Calculated mean nearest-neighbour distance and band gap across films with (11-20) faces that contain chlorine

The table below lists the mean nearest-neighbour distance and band gap of 11 films with (11-20) faces that contain chlorine, all calculated with PBEsol in VASP.

| crystal | crystal structure | film | mean nearest-neighbour distance (Å) | band gap (eV) |
|---|---|---|---|---|
| Cs2TiPCl(11-20) | P-6m2 | 8.5 Å | 2.979 | 0.0 |
| Ba2TlPCl2(11-20) | P-6m2 | 6.7 Å | 2.959 | 0.2 |
| Ca2SbCl(11-20) | P3m1 | 6.9 Å | 2.798 | 1.0 |
| La2CCl(11-20) | R-3m | 7.6 Å | 2.549 | 0.0 |
| Cd2AsCl(11-20) | R3m | 4.4 Å | 2.527 | 1.9 |
| LuScPCl(11-20) | R3m | 3.8 Å | 2.516 | 0.0 |
| Mg2AsCl(11-20) | R3m | 8.7 Å | 2.474 | 0.9 |
| LiAg2BrCl2(11-20) | P3m1 | 7.7 Å | 2.435 | 2.1 |
| LiAgCl2(11-20) | R-3m | 5.6 Å | 2.431 | 2.2 |
| Li3AgPCl(11-20) | R3m | 3.5 Å | 2.349 | 1.3 |
| Li2BrCl(11-20) | – | 8 Å, Cl at the surface | 2.336 | 5.3 |

In most cases, the crystals with a larger mean nearest-neighbour distance show a smaller band gap. Exceptions exist. Take Ca2SbCl(11-20): its mean nearest-neighbour distance, 2.798 Å, is larger than that of LuScPCl(11-20), 2.516 Å. Yet its band gap, 1.0 eV, is larger than that of LuScPCl(11-20), 0.0 eV. A similar mean nearest-neighbour distance does not guarantee a similar band gap. For Li3AgPCl(11-20) the values are 2.349 Å and 1.3 eV, for Li2BrCl(11-20) they are 2.336 Å and 5.3 eV.